Films that contain germanium: work function and density of states near the Fermi level

The table lists the work function and density of states near the Fermi level of 13 films that contain germanium, calculated with rev-vdW-DF2 in VASP 6.6.1. A prior PBE relaxation fixes the structures used here.

| crystal | crystal structure | film | work function (eV) | DOS within 0.2 eV of the Fermi level (states/eV per atom) |
|---|---|---|---|---|
| W3Si4Ge2(010) | Fmm2 | 6.9 Å | 4.579 | 0.72 |
| RhGe(001) | Pnma | 13.0 Å | 4.706 | 0.48 |
| W2MoSi3Ge3(010) | Cm | 9.3 Å | 4.650 | 0.62 |
| CoNiGe2(010) | Pmc2_1 | 17.9 Å | 4.665 | 0.40 |
| NiPdGe(100) | P4/nmm | 9.1 Å | 4.891 | 0.38 |
| Zr2SiGe(010) | P2_1/m | 3.9 Å | 4.101 | 0.71 |
| Pt2SiGe(100) | Pmn2_1 | 7.3 Å | 4.997 | 0.44 |
| MnAlGe(100) | P4/nmm | 9.7 Å | 4.745 | 0.57 |
| HfPtGe2(100) | Pmn2_1 | 7.7 Å | 4.590 | 0.65 |
| Ge3Se2O4(001) | – | 9 Å, Se at the surface | 5.161 | 0.36 |
| Ge3S2O4(001) | – | 9 Å, S at the surface | 4.816 | 0.08 |
| Pd2SiGe(100) | Pmn2_1 | 6.9 Å | 4.700 | 0.38 |
| Ni3Si2Ge(001) | – | 8 Å, Ge at the surface | 4.752 | 0.39 |

The work function and the density of states near the Fermi level mostly move in opposite directions across the table. One exception is Pt2SiGe(100) compared with Pd2SiGe(100). Its work function is larger (4.997 eV against 4.700 eV), while its density of states near the Fermi level is higher (0.44 states/eV per atom against 0.38 states/eV per atom). CoNiGe2(010) and MnAlGe(100) form another counterexample. MnAlGe(100) carries the larger work function of the two, 4.745 eV to 4.665 eV, yet MnAlGe(100) ends up with a higher density of states near the Fermi level, 0.57 states/eV per atom versus 0.40 states/eV per atom. W3Si4Ge2(010) tops the table in density of states near the Fermi level with 0.72 states/eV per atom. Ge3S2O4(001) sits at the bottom with 0.08 states/eV per atom.